This memo reports the substitution energy and maximum gap near the Fermi level of 8 point defects in crystals that contain chlorine. All values were calculated with PBEsol using VASP 6.6.1.

| crystal | crystal structure | defect | substitution energy (eV) | max. gap near the Fermi level (eV) |
|---|---|---|---|---|
| RbKTiCl6 | F-43m | Sb-doped, cell of 36 atoms | 4.38 | 1.33 |
| CsCl | rock salt | Se-doped, cell of 32 atoms | 3.42 | 3.50 |
| NaLiAg2Cl4 | Pmm2 | Cd-doped, cell of 32 atoms | 2.98 | 1.21 |
| CsHClF | Ima2 | O-doped, cell of 32 atoms | 1.99 | 3.42 |
| Ge4P2BrCl | – | S-doped, sheet, cell of 32 atoms | 1.19 | 1.08 |
| PbCl2 | Pnma | Sn-doped, cell of 24 atoms | 0.44 | 3.31 |
| K2NaCl3 | P-3m1 | Rb-doped, cell of 24 atoms | 0.08 | 4.95 |
| Cs3Sb2Cl9 | P321 | Bi-doped, cell of 28 atoms | -0.36 | 2.29 |

Of the crystals in the table, Rb-doped K2NaCl3 has the largest maximum gap near the Fermi level, at 4.95 eV, and S-doped Ge4P2BrCl has the smallest, at 1.08 eV. Comparing maximum gap near the Fermi level with substitution energy across the table does not reveal a consistent trend.